## Results for germanium-doped crystals: change in volume per atom, density of states near the Fermi level and substitution energy

Using HSE06 in the unnamed plane-wave code, we calculate the change in volume per atom, density of states near the Fermi level and substitution energy for each of 7 germanium-doped crystals. The table shows the values.

```
crystal    crystal structure                      defect  change in volume (%)  DOS within 0.4 eV of the Fermi level (states/eV per atom)  substitution energy (eV)
V2GaC               P6_3/mmc  Ge-doped, cell of 32 atoms                 -0.25                                                        0.4                       0.1
TaNb3Al12               P2/m  Ge-doped, cell of 32 atoms                 -0.02                                                        0.1                       0.7
Ir                       fcc  Ge-doped, cell of 27 atoms                  0.09                                                        0.7                       0.5
InP                rock salt  Ge-doped, cell of 32 atoms                  1.01                                                        0.4                       0.8
WSi2                  I4/mmm  Ge-doped, cell of 27 atoms                  2.11                                                        0.2                       5.9
AlB2                  P6/mmm  Ge-doped, cell of 24 atoms                  2.77                                                        0.1                       2.6
Nb2C               CdI2 type  Ge-doped, cell of 27 atoms                  3.73                                                        0.4                       4.3
```

Ge-doped Nb2C has the largest change in volume per atom in the table, 3.73 %, and Ge-doped V2GaC has the smallest change in volume per atom, -0.25 %. In most cases, a higher substitution energy goes with a larger change in volume per atom. The tendency does not hold for Ge-doped TaNb3Al12 and Ge-doped Ir. Although Ge-doped TaNb3Al12 has the higher substitution energy of the two, 0.7 eV against 0.5 eV, its change in volume per atom of -0.02 % is smaller than the 0.09 % of Ge-doped Ir. Each defect is neutral, and its energy counts atoms exchanged with the pure elements.